# Calculated band gaps of crystals of space group Pmc2_1 that contain nitrogen

The table below gives the band gaps of 7 crystals of space group Pmc2_1 that contain nitrogen, which I calculated with r2SCAN in GPAW 26.7.0. I did not calculate the mean atomic mass. It follows from the chemical formula.

\begin{tabular}{lrr}
\hline
crystal & mean atomic mass (u) & band gap (eV) \\
\hline
AlBN2 & 16.5 & 4.772 \\
Al2PN & 24.7 & 1.024 \\
InAlN2 & 42.5 & 1.781 \\
Zn3MoN4 & 43.5 & 0.690 \\
ScInN2 & 46.9 & 2.085 \\
ZnSnN2 & 53.0 & 0.489 \\
In2PN & 68.7 & 0.000 \\
\hline
\end{tabular}

AlBN2 has the largest band gap in the table, at 4.772 eV, and In2PN the smallest, at 0.000 eV. As a rule, a larger band gap goes with a lower mean atomic mass here, with some exceptions.

The tendency does not hold for ScInN2 and Al2PN. Although ScInN2 has the larger band gap, 2.085 eV compared with 1.024 eV, its mean atomic mass of 46.9 u is higher than the 24.7 u of Al2PN. Among the 3 entries that contain aluminium, the band gap averages 2.526 eV. The remaining crystals average 0.816 eV.